Band gap and formation energy of crystals that contain lithium

The numbers below are calculated, not measured. They give band gap and formation energy for 12 crystals that contain lithium, from PBE runs in ABINIT 10.8.3. The mean atomic mass follows from the formula alone. The calculations don't give it.

| crystal | structure | band gap (eV) | mean atomic mass (u) | formation energy (eV/atom) |
|---|---|---|---|---|
| LiTaS2 | P6_3/mmc | 0.2 | 63.0 | -1.0685 |
| LiTaO3 | C2/c | 4.3 | 47.2 | -2.6661 |
| Li4Ta3NbO12 | R3 | 3.6 | 42.8 | -2.6719 |
| Li2TaNbO6 | R-3 | 2.8 | 38.4 | -2.6120 |
| Li2TaNbO6 | P4/m | 2.1 | 38.4 | -2.5337 |
| Li3Sb | P6_3/mmc | 0.5 | 35.6 | -0.6406 |
| LiCuCl2 | P4/mmm | 0.5 | 35.3 | -1.0444 |
| NaLiZrMoO6 | R3 | 2.5 | 31.3 | -2.3812 |
| K4LiInF8 | C2/m | 4.0 | 30.7 | -2.7125 |
| LiNbO3 | R-3 | 4.0 | 29.6 | -2.5401 |
| Li6IClO2 | P4/mmm | 4.3 | 23.6 | -1.6748 |
| NaLiSi2 | Imm2 | 0.2 | 21.5 | 0.2678 |

If you sort by formation energy, the band gap mostly drops as you go. A higher formation energy tends to mean a smaller band gap. It doesn't hold for every pair. Li6IClO2 has a formation energy of -1.6748 eV/atom and Li2TaNbO6 (R-3) one of -2.6120 eV/atom. Still, the band gap of Li6IClO2 (4.3 eV) is larger than that of Li2TaNbO6 (R-3) (2.8 eV).